Crystals that contain nickel: calculated elastic constant C11 and longitudinal speed of sound

The table that follows reports the elastic constant C11 and longitudinal speed of sound of 10 crystals that contain nickel, each calculated with PET-OMat-S in UPET.

| crystal | structure | C11 (GPa) | longitudinal speed of sound (km/s) |
|---|---|---|---|
| GdNiSb | half-Heusler | 180.56 | 4.308 |
| Ti2Ni | antifluorite | 153.25 | 5.024 |
| Mn3Cd2Ni3C2 | P4mm | 223.04 | 5.127 |
| Al2NiCu4 | R3m | 186.29 | 5.184 |
| Ni2Ru2SiGe | P3m1 | 337.07 | 5.605 |
| BeNi | CsCl type | 240.91 | 6.872 |
| MnNiP2 | P-3m1 | 244.49 | 6.549 |
| NiPdSiGe | Pmm2 | 157.01 | 5.078 |
| NiPtSn2 | P-3m1 | 152.65 | 4.022 |
| SrNiGe3 | I4mm | 107.71 | 4.385 |

In general, the longitudinal speed of sound is higher where the elastic constant C11 is higher, although the trend is not strict. Compare GdNiSb with Ti2Ni. The elastic constant C11 is higher for GdNiSb (180.56 GPa against 153.25 GPa), but the longitudinal speed of sound of GdNiSb is lower (4.308 km/s against 5.024 km/s).